What follows is a table of 8 crystals that contain magnesium together with their band gap and effective electron mass. The values are not measured but calculated, using r2SCAN+rVV10 as implemented in VASP. The crystal structures used here had been relaxed beforehand with PBEsol.

| crystal | structure | band gap (eV) | electron mass (mₑ) |
|---|---|---|---|
| Li2MgC2O6 | R-3 | 5.13 | 1.7 |
| Mg2TiGeO6 | R3 | 3.73 | 1.5 |
| Li3Mg2AgC4O12 | P1 | 3.48 | 1.3 |
| LaLuMgO4 | I4mm | 3.35 | 0.5 |
| Mg5Se2S3 | R3m | 3.27 | 0.3 |
| Mg4Te2SeS | Aem2 | 2.77 | 0.2 |
| Mg4Te2SeS | Amm2 | 2.34 | 0.2 |
| LiMg2Ag3C4O12 | P1 | 2.25 | 0.7 |

A tendency can be seen between the two properties, in that a larger band gap usually comes with a larger effective electron mass. The tendency does not hold everywhere. Compared with LiMg2Ag3C4O12, Mg5Se2S3 has the larger band gap (3.27 eV against 2.25 eV) but an effective electron mass that is smaller, 0.3 mₑ against 0.7 mₑ. The largest band gap in the table belongs to Li2MgC2O6 and the smallest to LiMg2Ag3C4O12, the two values being 5.13 eV and 2.25 eV.